**Calculated band gap and surface energy of films with (11-20) faces that contain arsenic**

Calculations with r2SCAN in VASP 6.6.1 gave the band gap and surface energy of 9 films with (11-20) faces that contain arsenic. The table shows the results.

```
crystal            crystal structure    film  band gap (eV)  surface energy (J/m²)
SrAl2GaAs(11-20)                P3m1   8.5 Å            0.3                   0.63
RbPb2AsBr2(11-20)              P-6m2   6.4 Å            0.8                   0.32
Ga2AsP(11-20)                    R3m  11.8 Å            1.3                   0.79
GaAlAs2(11-20)                   R3m  12.2 Å            1.3                   0.79
Ga2In3As5(11-20)                 R3m   8.4 Å            1.3                   0.56
AlAs(11-20)                 wurtzite   6.0 Å            1.4                   0.84
AlGa2SbAs2(11-20)               P3m1   4.1 Å            1.8                   0.53
GaInAsN(11-20)                  P3m1   3.7 Å            2.1                   0.52
CaBe2As2(11-20)                P-3m1   3.9 Å            2.3                   0.63
```

In this set, the surface energy does not follow the band gap in any clear way. The lowest surface energy belongs to RbPb2AsBr2(11-20) (0.32 J/m²). The highest belongs to AlAs(11-20) (0.84 J/m²).